We report ionisation energy, minimum direct gap and electron affinity of 9 films with (001) faces, all computed with PBE using CP2K 2026.2. Structures were relaxed beforehand with PBEsol.

```
crystal       crystal structure    film  ionisation energy (eV)  minimum direct gap (eV)  electron affinity (eV)
TaAlO4(001)                C2/m  18.5 Å                   6.824                    4.027                   2.915
TiO2(001)              I4_1/amd   7.2 Å                   6.235                    1.884                   4.701
PbI2(001)                rutile   9.5 Å                   6.026                    2.223                   3.851
RbCl(001)             rock salt  16.4 Å                   5.968                    4.824                   1.144
SnF2(001)              P4_12_12   6.2 Å                   5.872                    3.138                   2.945
InSb(001)                  Pa-3   4.0 Å                   5.074                    1.423                   3.701
LiScTe4(001)             P2_1/c  13.9 Å                   4.827                    0.562                   4.288
CsBSe3(001)              P2_1/c  11.8 Å                   4.570                    1.546                   3.023
LiMgN(001)                 Pnma   7.5 Å                   2.721                    0.501                   2.540
```

The ionisation energy is highest for TaAlO4(001), at 6.824 eV, and lowest for LiMgN(001), at 2.721 eV. Crystals with a higher ionisation energy mostly have a larger minimum direct gap as well. Counter to this, the minimum direct gap of TiO2(001) (1.884 eV) is smaller than that of RbCl(001) (4.824 eV), although TiO2(001) has the higher ionisation energy (6.235 eV against 5.968 eV). PbI2(001) and RbCl(001) match closely in ionisation energy, at 6.026 eV and 5.968 eV, yet their minimum direct gaps are 2.223 eV and 4.824 eV.